The table lists band gap and volume per atom for 9 crystals that contain strontium. All values were calculated with LDA+U in the unnamed code.

| crystal | band gap (eV) | volume per atom (Å³) |
|---|---|---|
| SrCaNb2O6 (P4/mmm) | 0.00 | 12.49 |
| SrMgTi2O6 (Fm-3m) | 1.95 | 11.19 |
| SrTiO3 (cubic perovskite) | 2.32 | 11.54 |
| Sr2TiO4 (I4/mmm) | 2.38 | 13.02 |
| SrHfTiPbO6 (Pmmm) | 2.60 | 12.60 |
| Sr2HfTiO6 (P4/mmm) | 2.80 | 12.50 |
| Sr2SnO4 (Cmce) | 3.22 | 14.29 |
| SrCaZr2O6 (P4/mmm) | 3.31 | 13.58 |
| Sr4TiSnO8 (C2/m) | 3.63 | 13.63 |

There is a tendency here. A larger band gap mostly means a larger volume per atom. The tendency does not hold for Sr2HfTiO6 and Sr2TiO4. The band gap is 2.80 eV for Sr2HfTiO6 and 2.38 eV for Sr2TiO4. The volume per atom is 12.50 Å³ for Sr2HfTiO6 and 13.02 Å³ for Sr2TiO4, so smaller for Sr2HfTiO6.